### Density and volume per atom for a set of crystals of two elements

The table below lists the density and volume per atom of 7 crystals of two elements, calculated with PBE+D3(op) in GPAW. The column with the mean atomic mass is derived from the formula, not from the calculated results.

\begin{tabular}{lrrrr}
\hline
crystal & structure & density (g/cm³) & mean atomic mass (u) & volume per atom (Å³) \\
\hline
SiO2 & R32 & 2.04 & 20 & 16.3 \\
LiO & CsCl type & 2.51 & 11 & 7.6 \\
TiSi2 & P6/mmm & 4.19 & 35 & 13.7 \\
TiSe & CsCl type & 6.59 & 63 & 16.0 \\
HgTe & zinc blende & 7.69 & 164 & 35.4 \\
WS2 & P6\_3/mmc & 7.76 & 83 & 17.7 \\
NdN & rock salt & 8.31 & 79 & 15.8 \\
\hline
\end{tabular}

On the whole, volume per atom increases along with mean atomic mass: where the mean atomic mass is higher, the volume per atom is usually larger too. An exception is found for NdN and SiO2: NdN has the higher mean atomic mass of the two (79 u against 20 u), yet its volume per atom is smaller (15.8 Å³ against 16.3 Å³). Of all entries, HgTe has the largest volume per atom, at 35.4 Å³, while LiO has the smallest volume per atom, at 7.6 Å³.